Band gaps for a set of crystals of 5 elements

For 9 crystals of 5 elements, the table shows the band gaps. These were obtained from LDA calculations in GPAW. The structures used here come from an earlier relaxation with r2SCAN. The mean atomic mass is not a result of the calculations. It follows from the formula.

| crystal | mean atomic mass (u) | band gap (eV) |
|---|---|---|
| RbCdHCO3 (P-6m2) | 37.0 | 0.78 |
| SrCaTiSnO6 (Pmmm) | 39.0 | 2.84 |
| YSc2AlInN5 (C2/m) | 39.1 | 0.99 |
| KBaTiNbO6 (F-43m) | 41.3 | 1.56 |
| CsCdHCO3 (P-6m2) | 43.8 | 0.44 |
| Zr2HfMoC2N2 (Cm) | 63.6 | 0.00 |
| AlGaIn3As3P2 (Cm) | 72.8 | 0.22 |
| GaAgHg2Se2S2 (Fmm2) | 100.1 | 0.00 |
| MgZnHg6Se2S6 (Cm) | 102.7 | 0.00 |

Among the crystals, 4 contain oxygen. Their mean band gap is 1.41 eV, against 0.24 eV for the rest. The table shows an inverse link. A larger band gap mostly comes with a lower mean atomic mass. Compare KBaTiNbO6 with RbCdHCO3. The band gap is larger for KBaTiNbO6 (1.56 eV) than for RbCdHCO3 (0.78 eV). Still, the mean atomic mass of KBaTiNbO6 is higher, at 41.3 u against 37.0 u.